A table of mean nearest-neighbour distance, effective electron mass and effective hole mass for crystals of four elements

Calculated values of mean nearest-neighbour distance, effective electron mass and effective hole mass for 12 crystals of four elements are collected in the table. All calculations used PBEsol and were run in the unnamed code.

| crystal | mean nearest-neighbour distance (Å) | electron mass (mₑ) | hole mass (mₑ) |
|---|---|---|---|
| BeAg2SnSe4 (I-4) | 2.37 | 0.06 | 0.184 |
| Zn5HgSe2S4 (Cm) | 2.36 | 0.12 | 0.262 |
| ZnCd3SeS3 (Imm2) | 2.42 | 0.11 | 0.290 |
| Y2Sc2InN5 (C2/m) | 2.27 | 0.35 | 0.549 |
| Y3Ga2InN6 (P3m1) | 2.08 | 0.19 | 0.655 |
| MgZnAsF (P3m1) | 2.15 | 0.22 | 0.688 |
| Li2HgSiSe4 (Aem2) | 2.38 | 0.23 | 0.893 |
| LaAl2FeO6 (I-42m) | 1.96 | 1.97 | 0.895 |
| MgZnSn6O8 (P1) | 2.09 | 0.48 | 1.050 |
| SiGeSn2O8 (Imm2) | 1.86 | 0.24 | 1.350 |
| ZnSi2SnO7 (C2) | 1.70 | 0.38 | 1.885 |
| Si2GeSnO8 (C2) | 1.67 | 0.60 | 3.415 |

ZnCd3SeS3 has the largest mean nearest-neighbour distance in the table, at 2.42 Å, and Si2GeSnO8 the smallest, at 1.67 Å. Ordered by mean nearest-neighbour distance, the crystals fall roughly into the reverse order of effective hole mass. The trend does not hold for Li2HgSiSe4 relative to Y2Sc2InN5. The mean nearest-neighbour distance is larger for Li2HgSiSe4 (2.38 Å) than for Y2Sc2InN5 (2.27 Å), while the effective hole mass is larger for Li2HgSiSe4 (0.893 mₑ) than for Y2Sc2InN5 (0.549 mₑ).